## Table of effective hole mass, effective electron mass and volume per atom for crystals that contain lanthanum

Listed here are 10 crystals that contain lanthanum with their effective hole mass, effective electron mass and volume per atom. The values were calculated with PBE, using VASP.

| crystal | structure | hole mass (mₑ) | electron mass (mₑ) | volume per atom (Å³) |
|---|---|---|---|---|
| LaTeBr | Pnma | 0.5 | 0.6 | 30.768 |
| La2Y2N3F3 | Pm | 1.2 | 0.6 | 17.291 |
| La2ZrPbO6 | R-3 | 0.9 | 2.2 | 16.784 |
| LaLu2BiO6 | P-3m1 | 1.7 | 0.5 | 16.107 |
| La2AlBiO6 | P-6m2 | 1.1 | 0.6 | 16.067 |
| La2TiO5 | Pnma | 2.3 | 2.3 | 15.688 |
| La4Zr3O12 | R-3 | 1.2 | 1.7 | 14.051 |
| La3Ti2N3O4 | I-4m2 | 0.6 | 0.5 | 13.486 |
| LaLuSc2O6 | P4/mmm | 0.7 | 0.7 | 13.141 |
| La3Si2N3O4 | Immm | 0.9 | 0.5 | 12.053 |

Sorting the crystals by volume per atom leaves the effective electron mass without any clear pattern.

These calculations say nothing about whether each crystal can be prepared, and some of them exist only on paper.